## Volume per atom and density for a set of crystals of space group P-6m2

For 13 crystals of space group P-6m2, we calculated the volume per atom and density with PBE, using VASP. The results are collected in the table. You do not need a calculation for the mean atomic mass: it is determined by the formula alone.

```
crystal    volume per atom (Å³)  density (g/cm³)  mean atomic mass (u)
KHfAsCl2                  30.66            3.937                    73
Sc2GaBi3                  28.87            7.540                   131
GaInSn4P2                 24.80            6.038                    90
Mn2TeS                    19.59            5.712                    67
Mg6AuPt                   18.68            5.978                    67
TaMo3As4                  16.69            9.559                    96
CoPtSeS                   15.98            9.482                    91
ZnCd3O4                   15.16            6.390                    58
HfIn2CdO6                 14.40            7.107                    62
AlCu4Si                   12.79            6.690                    52
Ti6CrAlC4                 12.51            4.580                    35
LiZnB2                    10.44            3.735                    23
BeSiN2                     9.67            2.795                    16
```

The highest density in the table belongs to TaMo3As4 and the lowest density to BeSiN2. As a tendency, a crystal with a higher mean atomic mass also has a higher density. KHfAsCl2 and AlCu4Si go against this tendency. The mean atomic mass is 73 u for KHfAsCl2 and 52 u for AlCu4Si, so it is higher for KHfAsCl2, but the density of KHfAsCl2 is lower: 3.937 g/cm³ compared with 6.690 g/cm³. Although the atoms of KHfAsCl2 are heavier than those of AlCu4Si, they occupy more space (30.66 Å³ per atom against 12.79 Å³). Since density is mean atomic mass over volume per atom, this explains why KHfAsCl2 has the lower density. The mean atomic mass is practically the same for GaInSn4P2 (90 u) and for CoPtSeS (91 u). Even so, the density of GaInSn4P2 is 6.038 g/cm³ and that of CoPtSeS is 9.482 g/cm³.